In this exercise we look at 16 crystals that contain indium. Their density of states near the Fermi level, volume per atom and formation energy were calculated with PBEsol, using GPAW, and are listed in the table.

```
crystal	DOS within 0.2 eV of the Fermi level (states/eV per atom)	volume per atom (Å³)	formation energy (eV/atom)
InAgAu (P6_3/mmc)	0.218	18.418	-0.0652
GaInAu4 (C2)	0.288	18.194	-0.1634
InCuAg (Imma)	0.288	16.867	0.0286
HfInFeCo (F-43m)	0.335	14.523	-0.2333
InCu2Sn (Cmmm)	0.339	17.305	0.1507
ZrTaInC (P-6m2)	0.342	16.340	-0.6458
AlInCu (Fmmm)	0.355	16.883	-0.0376
Y3InN (Pm-3m)	0.379	21.486	-1.1413
Li3In (Fm-3m)	0.394	17.870	-0.2579
NbInSi2 (R3m)	0.436	18.528	0.0714
AlIn (Cmmm)	0.463	21.418	0.1860
NbInS4 (R-3m)	0.477	19.733	-0.5887
La2In3Pt3 (Amm2)	0.479	22.439	-0.6943
In2Ni2Au (P3m1)	0.524	16.592	-0.1816
Ti2InN (P6_3/mmc)	0.553	14.026	-1.2153
InIr3 (Cu3Au type)	1.017	15.213	0.1499
```

The volume per atom ranges from 14.026 Å³ for Ti2InN to 22.439 Å³ for La2In3Pt3. For these crystals, the density of states near the Fermi level does not follow the volume per atom in any clear way.